**The calculated outward shift of the neighbours, defect formation energy, maximum atomic spin moment and maximum shift of a host atom of a set of point defects in crystals that contain lanthanum**

The table below lists the outward shift of the neighbours, defect formation energy, maximum atomic spin moment and maximum shift of a host atom of 10 point defects in crystals that contain lanthanum, all calculated with r2SCAN in the unnamed code.

```
crystal    crystal structure                                      defect  mean outward shift of neighbours (Å)  defect formation energy (eV)  max. spin moment of an atom (μB)  max. shift of a host atom (Å)
LaY3O6                  P3m1   Y vacancy (site 2 of 3), cell of 29 atoms                                 0.195                          14.1                               0.5                          0.621
La2O3                   Ia-3  La vacancy (site 2 of 2), cell of 39 atoms                                 0.490                          14.0                               0.2                          0.508
La2Ti2O7               Fd-3m                Ti vacancy, cell of 43 atoms                                 0.264                          16.7                               0.6                          0.323
LaNiBi          half-Heusler                Bi vacancy, cell of 23 atoms                                 0.228                           3.6                               0.0                          0.228
LaYAl2O6                 R32                 Y vacancy, cell of 39 atoms                                 0.214                          13.1                               0.4                          0.214
Ba2LaTaO6                R-3                Ba vacancy, cell of 29 atoms                                 0.181                           9.2                               0.3                          0.186
Ba2LaNbO6               I4/m         Ba-on-La antisite, cell of 40 atoms                                 0.104                           5.0                               0.2                          0.144
LaCl3                 P6_3/m                Cl vacancy, cell of 23 atoms                                 0.051                           0.5                               0.1                          0.141
LiLa2FeO6                R-3                Fe vacancy, cell of 39 atoms                                 0.032                          10.6                               2.4                          0.099
LaOF                    R-3m                 F vacancy, cell of 23 atoms                                −0.009                           6.7                               0.0                          0.024
```

The maximum atomic spin moment and the defect formation energy move together for most of these crystals, a larger maximum atomic spin moment generally coming with a higher defect formation energy. The trend is not without exceptions. The maximum atomic spin moment of the Fe vacancy in LiLa2FeO6 is larger than that of the Y vacancy in LaY3O6, 2.4 μB compared with 0.5 μB, but the defect formation energy of the Fe vacancy in LiLa2FeO6 is lower: 10.6 eV against 14.1 eV.